Crystals that contain ruthenium and their calculated effective electron mass and effective hole mass

Calculated values of the effective electron mass and effective hole mass are reported for 6 crystals that contain ruthenium. Quantum ESPRESSO was used throughout, with PBE as the method. The mean atomic mass was obtained from the formula and not from the calculations.

```
crystal,structure,electron mass (mₑ),hole mass (mₑ),mean atomic mass (u)
RuTeSe,Pmn2_1,0.76,0.60,102.5
RuAs2,Pnnm,0.76,0.29,83.6
Sr2LaRuO6,R-3,0.83,3.70,51.1
TiAl2Ru,F-43m,0.41,0.60,50.7
LiLa2RuO6,P2_1/c,1.52,2.27,48.2
TiRuO3,R3c,1.33,0.82,39.4
```

Among the crystals considered, Sr2LaRuO6 has the largest effective hole mass, at 3.70 mₑ, while the smallest effective hole mass, 0.29 mₑ, is obtained for RuAs2. A larger effective hole mass is generally accompanied by a larger effective electron mass, although the trend is not strict.

This tendency does not hold for TiAl2Ru and RuAs2. Although TiAl2Ru has the larger effective hole mass of the two (0.60 mₑ against 0.29 mₑ), its effective electron mass, 0.41 mₑ, is smaller than that of RuAs2, 0.76 mₑ. Averaged over the 3 crystals that contain oxygen, the effective hole mass is 2.26 mₑ. For the rest of the table, the average is 0.50 mₑ.